# Mean nearest-neighbour distance and density of crystals that contain oxygen

This table holds calculated mean nearest-neighbour distance and density of 11 crystals that contain oxygen. Method: PET-MAD-S 1.6+D3(BJ), program: UPET.

| crystal | mean nearest-neighbour distance (Å) | density (g/cm³) |
|---|---|---|
| Sr2AlBiO6 (Fm-3m) | 2.0950 | 6.8 |
| Sr2AlSbO6 (Fm-3m) | 2.0784 | 6.0 |
| Na2HfMoO6 (R3) | 2.0048 | 5.9 |
| MgZnO2 (P3m1) | 1.9617 | 4.3 |
| SiSn3O8 (P2/m) | 1.9336 | 6.5 |
| ZrTiO4 (Pc) | 1.9076 | 5.2 |
| AlGaCu2O4 (P-3m1) | 1.8725 | 5.8 |
| HfSi2SnO8 (Immm) | 1.8323 | 6.7 |
| V2CuHO6 (R3) | 1.6727 | 4.8 |
| CO2 (C2) | 1.3806 | 2.7 |
| FeC5O5 (C2/c) | 1.1966 | 2.0 |

Where the mean nearest-neighbour distance is larger, the density is usually higher too. MgZnO2 does not fit this trend. Its mean nearest-neighbour distance is larger than that of HfSi2SnO8 (1.9617 Å against 1.8323 Å), yet its density is lower (4.3 g/cm³ against 6.7 g/cm³). A similar mean nearest-neighbour distance need not mean a similar density. MgZnO2 has 1.9617 Å and 4.3 g/cm³, SiSn3O8 has 1.9336 Å and 6.5 g/cm³.